Crystals that contain oxygen: net spin moments per atom

We compute the net spin moments per atom of 10 crystals that contain oxygen with LDA, using FLEUR MaX-R8.1, and collect the results in the table. We take the crystal structures as relaxed with PBE and do not relax them again. The column for mean atomic mass follows directly from each formula and involves no calculation of the crystal. Calculations of this kind do not show whether all of these crystals can be made, and some of them exist only on paper.

```
crystal	structure	net moment per atom (μB)	mean atomic mass (u)
VAl3O6	R3	0.2	22.8
TiAlO3	R3c	0.2	24.6
MnCoO3	R-3	1.1	32.4
Ca2NbFeO6	P4/mmm	0.3	32.5
SrCoO3	cubic perovskite	0.5	38.9
Ba2MnMoO6	Fm-3m	0.4	52.2
CrBiO3	P4mm	0.6	61.8
PrClO	P4/nmm	0.7	64.1
SrEuO2	P2/m	1.7	67.9
LaGdTeO2	P3m1	1.4	91.2
```

Where the mean atomic mass is higher, the net spin moment per atom is usually larger too. An exception is Ba2MnMoO6, whose mean atomic mass of 52.2 u is higher than that of MnCoO3 (32.4 u), while its net spin moment per atom, 0.4 μB, is smaller than that of MnCoO3, 1.1 μB. Despite a similar mean atomic mass, 32.4 u for MnCoO3 and 32.5 u for Ca2NbFeO6, the two differ clearly in the net spin moment per atom: 1.1 μB against 0.3 μB.